Calculated mean nearest-neighbour distance, formation energy and density across crystals that contain nickel

Calculations with PET-OMat-S in UPET supplied the mean nearest-neighbour distance, formation energy and density shown here for 14 crystals that contain nickel. Values of mean atomic mass follow from the formula alone.

```
crystal             mean atomic mass (u)  mean nearest-neighbour distance (Å)  formation energy (eV/atom)  density (g/cm³)
NiPd3 (Cu3Au type)                    94                               2.7230                       0.017           10.990
In3NiPd (P3m1)                       102                               2.7176                      -0.303            8.681
Ta6ZnNi (Pm-3)                       151                               2.6260                      -0.018           14.854
TiNi2Ag (Heusler)                     68                               2.6035                      -0.134            8.346
NiCuRh (Imm2)                         75                               2.5720                       0.076           10.056
NbAl3Ni2 (P4/mmm)                     49                               2.5549                      -0.555            5.930
Fe2NiPt (P3m1)                        91                               2.5450                       0.009           11.838
MnZnNi2 (Pmmm)                        59                               2.5179                      -0.168            8.181
Ni3Pd (Fm-3m)                         71                               2.5036                       0.115            9.708
Al3CoNi2 (P2/m)                       43                               2.4762                      -0.624            5.978
CaNi2Si2 (I4/mmm)                     43                               2.4633                      -0.646            4.630
HfNi4AsP (Cmmm)                       74                               2.3348                      -0.632            9.678
Ti2NiCN2 (P3m1)                       32                               1.9941                      -0.782            5.290
NiC (Cmcm)                            35                               1.6959                       0.552            7.110
```

At 2.7230 Å, the mean nearest-neighbour distance of NiPd3 is the largest listed. NiC sits at the other end with 1.6959 Å. Mean atomic mass and mean nearest-neighbour distance tend to rise together here: where the mean atomic mass is higher, the mean nearest-neighbour distance is usually larger too. For HfNi4AsP (mean atomic mass 74 u, mean nearest-neighbour distance 2.3348 Å) and NbAl3Ni2 (mean atomic mass 49 u, mean nearest-neighbour distance 2.5549 Å), the tendency fails: the higher mean atomic mass belongs to HfNi4AsP, yet its mean nearest-neighbour distance is smaller. Also against the trend: Fe2NiPt has a higher mean atomic mass than TiNi2Ag (91 u vs. 68 u) but a smaller mean nearest-neighbour distance (2.5450 Å vs. 2.6035 Å).